Calculated values of Debye temperature, shear modulus and density across crystals of space group Pnma

For 14 crystals of space group Pnma, the Debye temperature, shear modulus and density were calculated with PBEsol using the unnamed code, and the results are collected in the table below.

```
crystal	elastic Debye temperature (K)	shear modulus (GPa)	density (g/cm³)
Al2Ru	521	88.0	6.2
YScO3	601	86.2	5.0
Y3NbO7	528	76.9	5.5
PdGe	312	51.5	9.4
NaMgF3	552	43.0	3.1
CaCuBi	236	30.8	7.5
BaZrSe3	242	27.7	5.9
LaLuSe3	223	27.6	6.9
LaYSe3	225	23.3	5.6
ThPd	157	21.2	11.9
LaInSe3	205	20.8	6.3
TlAgSe	146	14.3	9.3
AgSbSe	152	11.4	6.0
SnSeO4	204	11.0	4.7
```

- Of the crystals listed, YScO3 has the highest Debye temperature (601 K) and TlAgSe the lowest (146 K).
- As a rule, though not in every case, the shear modulus is higher where the Debye temperature is higher.
- Compare NaMgF3 with Al2Ru: the former has the higher Debye temperature, at 552 K against 521 K, but its shear modulus of 43.0 GPa is lower than the 88.0 GPa of Al2Ru.
- For the 7 entries that contain selenium, the mean Debye temperature comes to 200 K. For all other entries it is 415 K.